Substitution energy, density of states near the Fermi level, distance to the site's neighbours and change in volume per atom across point defects in crystals that contain lanthanum

Below are 6 point defects in crystals that contain lanthanum. The substitution energy, density of states near the Fermi level, distance to the site's neighbours and change in volume per atom in the table come from PBEsol calculations run in VASP.

```
crystal   crystal structure                      defect  substitution energy (eV)  DOS within 0.4 eV of the Fermi level (states/eV per atom)  mean distance to neighbours (Å)  change in volume (%)
LaZnNi                P-62m  Fe-doped, cell of 27 atoms                      1.15                                                        0.7                             2.54                  0.26
KLaTa2O6             P4/mmm   F-doped, cell of 30 atoms                      1.38                                                        0.3                             2.12                  0.90
LaCu2Si2             I4/mmm  As-doped, cell of 25 atoms                     −0.29                                                        0.2                             2.51                  0.58
LaZnPt2            P6_3/mmc  Al-doped, cell of 24 atoms                     −0.71                                                        0.5                             2.58                  0.19
LaRu2P2              I4/mmm  Sb-doped, cell of 25 atoms                      1.64                                                        0.5                             2.59                  2.46
La4Sb3                I-43d  Pb-doped, cell of 28 atoms                      1.21                                                        0.9                             3.35                  0.49
```

There is a tendency for the density of states near the Fermi level to be higher where the distance to the site's neighbours is larger. Compare Sb-doped LaRu2P2 with Fe-doped LaZnNi: at 2.59 Å against 2.54 Å, the distance to the site's neighbours of Sb-doped LaRu2P2 is larger, while its density of states near the Fermi level of 0.5 states/eV per atom is lower than the 0.7 states/eV per atom of Fe-doped LaZnNi. Fe-doped LaZnNi and As-doped LaCu2Si2 have nearly the same distance to the site's neighbours (2.54 Å and 2.51 Å), but clearly different densities of states near the Fermi level: 0.7 states/eV per atom and 0.2 states/eV per atom. Pb-doped La4Sb3 has the highest density of states near the Fermi level in the table at 0.9 states/eV per atom, and As-doped LaCu2Si2 the lowest density of states near the Fermi level at 0.2 states/eV per atom. The defects are neutral, and their energies are for atoms exchanged with the pure elements.